For 8 films that contain tantalum, the work function, density of states near the Fermi level and surface energy given below were obtained from PBE calculations performed in Quantum ESPRESSO 7.5.

| crystal | crystal structure | film | work function (eV) | DOS within 0.2 eV of the Fermi level (states/eV per atom) | surface energy (J/m²) |
|---|---|---|---|---|---|
| TaWMo(110) | Fmm2 | 3.9 Å | 4.225 | 1.2 | 3.10 |
| TaVN2(11-20) | P-6m2 | 7.2 Å | 4.265 | 0.7 | 2.93 |
| TiTaN(100) | Cmmm | 7.0 Å | 3.535 | 0.9 | 2.28 |
| TaNb2(001) | Fmmm | 21.1 Å | 4.537 | 1.4 | 2.03 |
| TiTaN2(10-10) | P-3m1 | 10.2 Å | 4.076 | 0.5 | 1.84 |
| HfTa2V2C5(010) | Imm2 | 4.4 Å | 3.417 | 0.5 | 1.56 |
| ZrTa4C5(010) | Immm | 6.8 Å | 3.390 | 0.3 | 1.51 |
| Ta2NbO6(10-10) | P-3m1 | 9.4 Å | 4.223 | 0.4 | 0.48 |

The lowest density of states near the Fermi level in the table is that of ZrTa4C5(010) (0.3 states/eV per atom), and the highest density of states near the Fermi level is that of TaNb2(001) (1.4 states/eV per atom). Across the table, surface energy and density of states near the Fermi level tend to increase together: crystals with a higher surface energy mostly have a higher density of states near the Fermi level. The tendency does not hold for TaVN2(11-20) relative to TaNb2(001): with 2.93 J/m² against 2.03 J/m², TaVN2(11-20) has the higher surface energy, but its density of states near the Fermi level of 0.7 states/eV per atom is lower than that of TaNb2(001), 1.4 states/eV per atom.